## Computed minimum optical phonon frequency, elastic constant C11 and bulk modulus: crystals of three elements

Using Quantum ESPRESSO 7.5 with PBEsol, we computed minimum optical phonon frequency, elastic constant C11 and bulk modulus for 16 crystals of three elements. The values follow.

| crystal | min. optical phonon at Γ (cm⁻¹) | C11 (GPa) | bulk modulus (GPa) |
|---|---|---|---|
| PbIF (P4/nmm) | 40.5 | 59.71 | 20 |
| ScInS2 (R-3m) | 51.9 | 100.18 | 55 |
| MgIr2O4 (spinel) | 128.0 | 224.50 | 176 |
| Mg3ZnS4 (Pm-3m) | 43.6 | 152.58 | 80 |
| TaVN2 (P-6m2) | 229.2 | 647.47 | 351 |
| Mg3ZnSe4 (P-43m) | 70.9 | 64.99 | 52 |
| YCuAs2 (P4/nmm) | 79.3 | 188.30 | 101 |
| VInC2 (P6_3mc) | 51.4 | 228.84 | 147 |
| CuPtMo6 (Pm-3) | 115.7 | 510.59 | 275 |
| Li2GaAu (F-43m) | 135.0 | 86.70 | 70 |
| GaAlN2 (R-3m) | 197.1 | 547.28 | 249 |
| Zr2NbSi2 (P4/mbm) | 128.6 | 322.54 | 163 |
| VW2N3 (R32) | 196.2 | 709.24 | 398 |
| Ru4Si3Ge (R3) | 148.1 | 380.80 | 221 |
| CdNi3C (Pm-3m) | 125.8 | 354.51 | 212 |
| ZrSiSe (P4/nmm) | 113.2 | 241.44 | 117 |

Broadly, a crystal with a higher bulk modulus also has a higher elastic constant C11. This does not hold for MgIr2O4 and ZrSiSe. Although MgIr2O4 has the higher bulk modulus (176 GPa against 117 GPa), its elastic constant C11 of 224.50 GPa is lower than the 241.44 GPa of ZrSiSe.

Mean elastic constant C11: 634.66 GPa for the 3 crystals that contain nitrogen, 224.28 GPa for the others. With 709.24 GPa, VW2N3 tops the table in elastic constant C11. At the bottom is PbIF, with 59.71 GPa.